# Point defects in crystals that contain carbon: density of states near the Fermi level, distance to the site's neighbours and change in volume per atom

The table lists density of states near the Fermi level, distance to the site's neighbours and change in volume per atom for 12 point defects in crystals that contain carbon. All values were calculated with PBE in the unnamed plane-wave code.

```
crystal      crystal structure                                              defect  DOS within 0.4 eV of the Fermi level (states/eV per atom)  mean distance to neighbours (Å)  change in volume (%)
La6In2CO                P4/mmm                                            8.33% Ba                                                      0.682                             2.81                 1.781
Si9C                     I-4m2                           P-doped, cell of 50 atoms                                                      0.100                             2.38                 0.361
Si3Ge2Sn2C3                R3m                          Bi-doped, cell of 40 atoms                                                      0.126                             2.36                 1.570
Hf4C3N                    R-3m  6.25% Zr, −0.5% biaxial strain in the (0001) plane                                                      0.155                             2.34                 0.139
Ti4Mo4C5                    Cm                          Mg-doped, cell of 26 atoms                                                      0.535                             2.29                 0.835
HfNbAlC                  P-6m2                                              25% Zr                                                      0.344                             2.27                 2.401
Ge3C                      C2/m                                            16.7% Sb                                                      0.184                             2.25                 8.399
Nb2AlC                P6_3/mmc                                               25% B                                                      0.375                             2.22                 1.250
ZnSiCS                     R3m                           P-doped, cell of 28 atoms                                                      0.229                             2.15                 3.678
Si5Ge2SnC4                P3m1                                               5% Ga                                                      0.120                             2.14                 0.554
Si2GeC                  Pmn2_1                                             12.5% B                                                      0.127                             2.04                 1.588
Al2Fe3Mo3C2              P-4m2                                            8.33% Cr                                                      0.846                             1.90                -1.082
```

The distance to the site's neighbours ranges from 1.90 Å for Al2Fe3Mo3C2 with 8.33% Cr to 2.81 Å for La6In2CO with 8.33% Ba. The density of states near the Fermi level and the distance to the site's neighbours vary independently of each other in this set, as far as can be seen.